Each row holds one of 9 sheets that contain platinum, with its mean nearest-neighbour distance and ionisation energy as calculated by PBE in Quantum ESPRESSO 7.5.

```
crystal,mean nearest-neighbour distance (Å),ionisation energy (eV)
Pt3Se4S2,2.461,5.90
PtTe2,2.716,4.80
PtSnSe4,2.569,5.49
PtS2,2.401,6.35
Pt3Se2S4,2.431,6.08
PtSeS,2.454,5.88
PtSe2,2.527,5.72
NiPtO4,1.928,7.31
ZrPtSe4,2.590,5.15
```

In most cases, a crystal whose mean nearest-neighbour distance is larger has a lower ionisation energy. The tendency does not hold for Pt3Se4S2 and PtSeS. Although Pt3Se4S2 has a larger mean nearest-neighbour distance (2.461 Å, against 2.454 Å for PtSeS), its ionisation energy of 5.90 eV is higher than the 5.88 eV of PtSeS.